## Films with (001) faces that contain oxygen: ionisation energy, electron affinity and minimum direct gap

The table lists the ionisation energy, electron affinity and minimum direct gap of 12 films with (001) faces that contain oxygen, as calculated with PBE in VASP.

| crystal | crystal structure | film | ionisation energy (eV) | electron affinity (eV) | minimum direct gap (eV) |
|---|---|---|---|---|---|
| ZrGeO4(001) | – | 11 Å, O at the surface | 7.50 | 3.87 | 3.7 |
| AlGaO3(001) | C2/m | 5.6 Å | 7.05 | 5.34 | 2.0 |
| Ga2Ge2O7(001) | C2/c | 4.6 Å | 6.85 | 4.19 | 2.7 |
| NbAlO4(001) | C2/m | 6.2 Å | 6.80 | 3.15 | 3.7 |
| Zr5Se2O8(001) | – | 14 Å, Se at the surface | 6.22 | 4.50 | 1.7 |
| TiO2(001) | I4_1/amd | 4.9 Å | 6.18 | 4.36 | 2.1 |
| Zr3Ti3Se4O8(001) | – | 8 Å, Se at the surface | 6.16 | 5.15 | 1.0 |
| ZrO2(001) | – | 14 Å, O at the surface | 5.92 | 2.82 | 3.2 |
| Hf3Se2O4(001) | – | 8 Å, Se at the surface | 5.73 | 4.72 | 1.2 |
| KSeClO3(001) | – | 7 Å, Se at the surface | 5.71 | 4.61 | 1.1 |
| BaMgAg2O4(001) | – | 9 Å, Mg at the surface | 5.09 | 4.54 | 0.6 |
| MgZnO2(001) | – | 9 Å, Zn at the surface | 4.58 | 3.30 | 2.6 |

A mean minimum direct gap of 1.2 eV is found for the 4 crystals that contain selenium, compared with 2.6 eV for the remainder. Where the minimum direct gap is larger, the electron affinity is, as a rule, smaller. An exception is formed by AlGaO3(001) and BaMgAg2O4(001): the minimum direct gap of AlGaO3(001) (2.0 eV) is larger than that of BaMgAg2O4(001) (0.6 eV), yet its electron affinity (5.34 eV) is larger than that of BaMgAg2O4(001) (4.54 eV).